A table of electron affinity, band gap and ionisation energy for films with (11-20) faces

Each row of the table is one of 9 films with (11-20) faces, and the columns give the electron affinity, band gap and ionisation energy. These numbers were not measured but calculated, with HSE06@PBE in GPAW 26.7.0. These calculations did not relax the structures themselves. The structures had already been relaxed with LDA.

| crystal | crystal structure | film | electron affinity (eV) | band gap (eV) | ionisation energy (eV) |
|---|---|---|---|---|---|
| K2ICl(11-20) | R-3m | 11.4 Å | 1.3 | 4.695 | 6.0 |
| Ga2AsP(11-20) | R3m | 7.8 Å | 3.8 | 1.684 | 5.5 |
| Zn2SeS(11-20) | P3m1 | 7.7 Å | 3.1 | 3.566 | 6.6 |
| GaBP2(11-20) | R3m | 7.0 Å | 4.3 | 1.446 | 5.8 |
| Al2AsP(11-20) | P3m1 | 5.9 Å | 4.2 | 1.800 | 6.0 |
| ZnSiN2(11-20) | R3m | 7.6 Å | 3.8 | 2.572 | 6.4 |
| CsICl2(11-20) | R-3m | 15.0 Å | 3.2 | 3.200 | 6.4 |
| GaAlP2(11-20) | P3m1 | 11.5 Å | 3.8 | 2.246 | 6.0 |
| ZnCdSe2(11-20) | R3m | 6.1 Å | 3.6 | 2.612 | 6.2 |

The crystal with the highest ionisation energy is Zn2SeS(11-20) (6.6 eV), and the one with the lowest ionisation energy is Ga2AsP(11-20) (5.5 eV). In this table, a larger band gap mostly comes with a higher ionisation energy. We should read this as a tendency, since not every pair of crystals follows it. K2ICl(11-20) does not follow this pattern. Its band gap of 4.695 eV is larger than the 2.572 eV of ZnSiN2(11-20), yet its ionisation energy, 6.0 eV, is lower than that of ZnSiN2(11-20) (6.4 eV). If we pick out the 3 crystals that contain gallium, their mean ionisation energy comes to 5.8 eV. The others have a mean ionisation energy of 6.3 eV.